**Crystals of space group R-3 compared by formation energies**

Using GPAW and PBEsol, the formation energies were calculated for 10 crystals of space group R-3, as listed in the table below. Unlike the other columns, the mean atomic mass is not computed but simply read off from the formula.

```
crystal    formation energy (eV/atom)  mean atomic mass (u)
Ti3CN                          -1.172                 33.92
Al10CoMo                       -0.131                 35.39
NbAl10Mo                       -0.245                 38.22
Li2VBiS6                       -0.506                 46.62
Ba2Zr7O16                      -3.453                 46.77
La2CdMoO6                      -2.486                 58.22
Zr3CN                          -1.154                 59.94
W3SnO8                         -1.722                 66.52
Ag6TeO6                        -0.390                 66.99
PdPt3As8                       -0.490                107.59
```

In this table, the formation energy and the mean atomic mass show no clear relation. Splitting the table helps here: 4 crystals contain oxygen, with a mean formation energy of -2.013 eV/atom, against -0.616 eV/atom for the others.